**Change in volume per atom and distance to the site's neighbours of point defects in crystals that contain cadmium**

Listed below are 14 point defects in crystals that contain cadmium together with their change in volume per atom and distance to the site's neighbours, as obtained from calculations with r2SCAN in VASP 6.6.1.

```json
[
  {"crystal": "CdO", "crystal structure": "zinc blende", "defect": "Al-doped, cell of 32 atoms", "change in volume (%)": -3.11, "mean distance to neighbours (Å)": 1.79},
  {"crystal": "MgZn2Cd3O6", "crystal structure": "P3m1", "defect": "Ga-doped, cell of 36 atoms", "change in volume (%)": -0.08, "mean distance to neighbours (Å)": 1.90},
  {"crystal": "MgCdSn2O6", "crystal structure": "R3", "defect": "Nb-doped, cell of 40 atoms", "change in volume (%)": 0.50, "mean distance to neighbours (Å)": 2.02},
  {"crystal": "ZnCd3O4", "crystal structure": "P-43m", "defect": "In-doped, cell of 32 atoms", "change in volume (%)": 2.09, "mean distance to neighbours (Å)": 2.08},
  {"crystal": "Cr2CdS4", "crystal structure": "spinel", "defect": "25% Pt", "change in volume (%)": 0.51, "mean distance to neighbours (Å)": 2.45},
  {"crystal": "CdHgTeS", "crystal structure": "P-4m2", "defect": "25% Ga", "change in volume (%)": -0.84, "mean distance to neighbours (Å)": 2.50},
  {"crystal": "MgCdTe2", "crystal structure": "P3m1", "defect": "S-doped, cell of 36 atoms", "change in volume (%)": -1.88, "mean distance to neighbours (Å)": 2.57},
  {"crystal": "Cd2SeS", "crystal structure": "P3m1", "defect": "5.56% Ag", "change in volume (%)": -0.57, "mean distance to neighbours (Å)": 2.60},
  {"crystal": "Cd4TeS3", "crystal structure": "P-43m", "defect": "As-doped, cell of 32 atoms", "change in volume (%)": 0.54, "mean distance to neighbours (Å)": 2.61},
  {"crystal": "CdHg3Te4", "crystal structure": "Pmm2", "defect": "8.33% Ga", "change in volume (%)": -0.12, "mean distance to neighbours (Å)": 2.69},
  {"crystal": "ZnCd2HgTe4", "crystal structure": "P3m1", "defect": "Sb-doped, cell of 32 atoms", "change in volume (%)": -0.41, "mean distance to neighbours (Å)": 2.70},
  {"crystal": "MgCd2Te2Se", "crystal structure": "P3m1", "defect": "Cl-doped, cell of 24 atoms", "change in volume (%)": 1.78, "mean distance to neighbours (Å)": 2.82},
  {"crystal": "CdSe", "crystal structure": "wurtzite", "defect": "Te-doped, cell of 36 atoms", "change in volume (%)": 1.79, "mean distance to neighbours (Å)": 2.96},
  {"crystal": "SrCd", "crystal structure": "CsCl type", "defect": "3.7% Zr", "change in volume (%)": -2.06, "mean distance to neighbours (Å)": 3.12}
]
```

The largest change in volume per atom in the table belongs to In-doped ZnCd3O4 (2.09 %), whereas the smallest change in volume per atom is found for Al-doped CdO (-3.11 %). Knowledge of the distance to the site's neighbours of a crystal in this table gives little indication of its change in volume per atom. With a distance to the site's neighbours of 2.57 Å, S-doped MgCdTe2 is nearly matched by As-doped Cd4TeS3 (2.61 Å) in this respect, yet the change in volume per atom differs markedly, being -1.88 % for S-doped MgCdTe2 and 0.54 % for As-doped Cd4TeS3. Averaged over the 3 crystals that contain selenium, the change in volume per atom is 1.00 %. The average for the other crystals is -0.44 %.